Crystals of four elements, calculated transverse speed of sound, shear modulus and formation energy

In the table below, 8 crystals of four elements are listed together with their transverse speed of sound, shear modulus and formation energy, which were calculated with MACE-MPA-0 using MACE.

```json
[
  {"crystal": "K2TaNbO6", "structure": "Fm-3m", "transverse speed of sound (km/s)": 4.367, "shear modulus (GPa)": 107.32, "formation energy (eV/atom)": -2.7056},
  {"crystal": "Zr4W3MoSi8", "structure": "Pm", "transverse speed of sound (km/s)": 3.123, "shear modulus (GPa)": 78.53, "formation energy (eV/atom)": -0.4503},
  {"crystal": "HfSiSn2O8", "structure": "Cmmm", "transverse speed of sound (km/s)": 3.914, "shear modulus (GPa)": 106.63, "formation energy (eV/atom)": -2.4396},
  {"crystal": "GeSnSeS", "structure": "P4/mmm", "transverse speed of sound (km/s)": 2.217, "shear modulus (GPa)": 25.71, "formation energy (eV/atom)": -0.2653},
  {"crystal": "Lu2MgHfO6", "structure": "R3", "transverse speed of sound (km/s)": 2.948, "shear modulus (GPa)": 74.12, "formation energy (eV/atom)": -3.5785},
  {"crystal": "Ti4Ta4CN7", "structure": "Amm2", "transverse speed of sound (km/s)": 3.418, "shear modulus (GPa)": 122.17, "formation energy (eV/atom)": -1.3141},
  {"crystal": "Ba2NaBrO6", "structure": "Fm-3m", "transverse speed of sound (km/s)": 2.681, "shear modulus (GPa)": 39.58, "formation energy (eV/atom)": -1.4941},
  {"crystal": "ScInC3N6", "structure": "R3c", "transverse speed of sound (km/s)": 3.087, "shear modulus (GPa)": 28.31, "formation energy (eV/atom)": -0.4306}
]
```

Crystals with a higher transverse speed of sound mostly have a higher shear modulus as well. An exception is found in K2TaNbO6 and Ti4Ta4CN7: K2TaNbO6 has the higher transverse speed of sound of the two (4.367 km/s against 3.418 km/s), yet its shear modulus is lower than that of Ti4Ta4CN7 (107.32 GPa against 122.17 GPa). Zr4W3MoSi8 (transverse speed of sound 3.123 km/s, shear modulus 78.53 GPa) and ScInC3N6 (transverse speed of sound 3.087 km/s, shear modulus 28.31 GPa) agree closely in the first property but not in the second.